Maximum gap near the Fermi level, change in volume per atom and distance to the site's neighbours of point defects in crystals that contain oxygen: calculated values

Using SIESTA with WC, I calculated the maximum gap near the Fermi level, change in volume per atom and distance to the site's neighbours of 12 point defects in crystals that contain oxygen, and these are the values.

```
crystal     crystal structure                                                                defect  max. gap near the Fermi level (eV)  change in volume (%)  mean distance to neighbours (Å)
SrTiO3       cubic perovskite                                            La-doped, cell of 40 atoms                               2.010                  0.17                             2.71
Hf4S7O                     P1                                                              7.14% Cl                               1.014                 -0.07                             2.64
La3Si2N3O4               Immm                                                               12.5% F                               0.931                  1.49                             2.64
HfSnO4                   Cmmm                          25% F, +3% biaxial strain in the (001) plane                               1.410                  6.76                             2.25
HfTi2SiO8                  Pm                                                               12.5% F                               2.594                  2.81                             2.19
LiNbO3                    R3c                                                              12.5% Ru                               1.457                 -0.42                             2.09
CaHgSO                 P6_3mc  Sc-doped, +1.6% biaxial strain in the (0001) plane, cell of 32 atoms                               0.782                 -0.31                             2.04
ZnSnO3                    R-3                                                                25% Ta                               1.379                  0.43                             2.02
ZnO               zinc blende                                                               6.25% H                               1.425                 -0.03                             1.98
WMoO6                    P4mm                                            Nb-doped, cell of 32 atoms                               0.374                  0.97                             1.93
Ca2WMoO8                   C2                                                               12.5% N                               2.084                  2.54                             1.85
Mg3ZnO4                    Cm                   16.7% Al, −1.5% biaxial strain in the (11-20) plane                               1.585                 -0.12                             1.84
```

I find no clear link between the change in volume per atom and the maximum gap near the Fermi level in this set. Of all entries, HfTi2SiO8 with 12.5% F shows the largest maximum gap near the Fermi level, at 2.594 eV, while the smallest maximum gap near the Fermi level belongs to Nb-doped WMoO6, at 0.374 eV.